Crystals that contain oxygen compared by Debye temperature, volume per atom and longitudinal speed of sound

The table lists the Debye temperature, volume per atom and longitudinal speed of sound of 13 crystals that contain oxygen, calculated with MACE-MPA-0+D3(BJ) in MACE.

| crystal | elastic Debye temperature (K) | volume per atom (Å³) | longitudinal speed of sound (km/s) |
|---|---|---|---|
| Cs3RbAs4O8 (Pm) | 165.4 | 22.023 | 2.63 |
| Na2BiSbO4 (C2) | 284.6 | 15.071 | 3.73 |
| NaBiO3 (R3c) | 359.9 | 13.422 | 4.82 |
| HfTi2Pb3O9 (Cm) | 263.9 | 13.303 | 4.01 |
| Sc2CdSnO6 (P-3m1) | 293.0 | 13.215 | 4.81 |
| Sr2TiSnO6 (Fm-3m) | 586.7 | 12.744 | 7.17 |
| Y2TaSbO8 (P2) | 447.8 | 12.627 | 5.71 |
| ScHf2AlO7 (C2) | 475.1 | 12.459 | 6.12 |
| MgZnSnO4 (Pmc2_1) | 424.5 | 11.771 | 5.33 |
| MgSiAs2O8 (Amm2) | 456.1 | 11.516 | 5.53 |
| MgZn3Si2Ge2O12 (P1) | 433.8 | 11.379 | 5.16 |
| ZrGeO4 (P4/nbm) | 537.5 | 10.572 | 7.39 |
| Mg2SiGeO6 (Cm) | 580.6 | 9.703 | 7.50 |

The largest volume per atom belongs to Cs3RbAs4O8, at 22.023 Å³, and the smallest volume per atom to Mg2SiGeO6, at 9.703 Å³. As a tendency, the volume per atom is smaller where the longitudinal speed of sound is higher. Compare Sr2TiSnO6 and MgZn3Si2Ge2O12: Sr2TiSnO6 has the higher longitudinal speed of sound (7.17 km/s, 5.16 km/s), but the larger volume per atom (12.744 Å³, 11.379 Å³). Split the table: 3 crystals contain germanium, with a mean volume per atom of 10.551 Å³. The others average 13.815 Å³.